**Computed outward shift of the neighbours and density of states near the Fermi level in point defects in crystals that contain barium**

The table lists the outward shift of the neighbours and density of states near the Fermi level of 10 point defects in crystals that contain barium, calculated with PBEsol in VASP.

| crystal | crystal structure | defect | mean outward shift of neighbours (Å) | DOS within 0.4 eV of the Fermi level (states/eV per atom) |
|---|---|---|---|---|
| Rb2K3Ba3 | Pmma | Rb vacancy (14-fold site), cell of 31 atoms | -0.09 | 1.22 |
| BaRu2As2 | I4/mmm | Ru-on-As antisite, cell of 25 atoms | -0.19 | 0.71 |
| Ba3Sc2HfO9 | P-3m1 | Hf-on-Sc antisite, cell of 30 atoms | -0.02 | 0.71 |
| BaCoO3 | P6_3/mmc | Ba vacancy, cell of 29 atoms | 0.05 | 0.43 |
| BaAl9Fe2 | P6/mmm | Fe vacancy, cell of 23 atoms | 0.01 | 0.41 |
| BaSrSi4 | P2/m | Si vacancy (site 1 of 2), cell of 23 atoms | -0.24 | 0.38 |
| Ba2TiNbO6 | P4/mmm | O vacancy (next to 2 Ti), cell of 29 atoms | 0.15 | 0.33 |
| BaPd2 | cubic Laves | Pd vacancy, cell of 23 atoms | 0.03 | 0.28 |
| Ba2LaTlCu2O7 | Pmm2 | O vacancy (site 4 of 4), cell of 25 atoms | 0.13 | 0.21 |
| Ba2HfNbO6 | P4/mmm | Ba vacancy, cell of 29 atoms | 0.07 | 0.09 |

Of the crystals in the table, the Rb vacancy in Rb2K3Ba3 has the highest density of states near the Fermi level at 1.22 states/eV per atom, and the Ba vacancy in Ba2HfNbO6 has the lowest, at 0.09 states/eV per atom. As a rule, a higher density of states near the Fermi level goes with a smaller outward shift of the neighbours, though the pattern is not strict. One counterexample is the Hf-on-Sc antisite in Ba3Sc2HfO9, whose density of states near the Fermi level of 0.71 states/eV per atom is higher than that of the Si vacancy in BaSrSi4 (0.38 states/eV per atom), although its outward shift of the neighbours, -0.02 Å, is larger than the -0.24 Å of the Si vacancy in BaSrSi4.